These 10 crystals that contain calcium are listed with their elastic constant C13, Debye temperature, band gap and bulk modulus, which we calculated with r2SCAN in the unnamed code.

```
crystal	structure	C13 (GPa)	elastic Debye temperature (K)	band gap (eV)	bulk modulus (GPa)
Ca3La3CdPb	R-3m	17	192.9	0.0	30.9
Rb5Ca2As3	I4/mmm	11	195.6	0.5	21.0
CaCoNiSn2	I-4m2	59	240.6	0.0	74.5
CaClF	P4/nmm	44	394.9	6.3	55.9
CaCoNiGe2	I-4m2	68	396.1	0.0	95.9
CaLa2MnO6	R-3	86	427.3	3.1	139.8
CaCoNiSi2	I-4m2	85	509.9	0.0	115.6
CaMgTi2P4	P4/mmm	40	524.9	0.0	95.2
SrCaSn2O6	P4/mmm	88	572.6	2.4	169.2
Ca3MgO4	P4/mmm	64	712.5	4.4	122.1
```

- Ca3MgO4 has the highest Debye temperature in the table, 712.5 K, while Ca3La3CdPb has the lowest, 192.9 K.
- Crystals with a higher bulk modulus tend to have a higher Debye temperature as well, though not in every case.
- The trend fails for CaLa2MnO6 and CaMgTi2P4. CaLa2MnO6 leads in bulk modulus, 139.8 GPa to 95.2 GPa, and yet its Debye temperature of 427.3 K is lower than the 524.9 K of CaMgTi2P4.
- Averaged over the 3 crystals that contain oxygen, the Debye temperature is 570.8 K, against 350.7 K for the rest.
- CaCoNiSi2 509.9 K, CaCoNiGe2 396.1 K, CaCoNiSn2 240.6 K: going down the group, the Debye temperature falls at every step.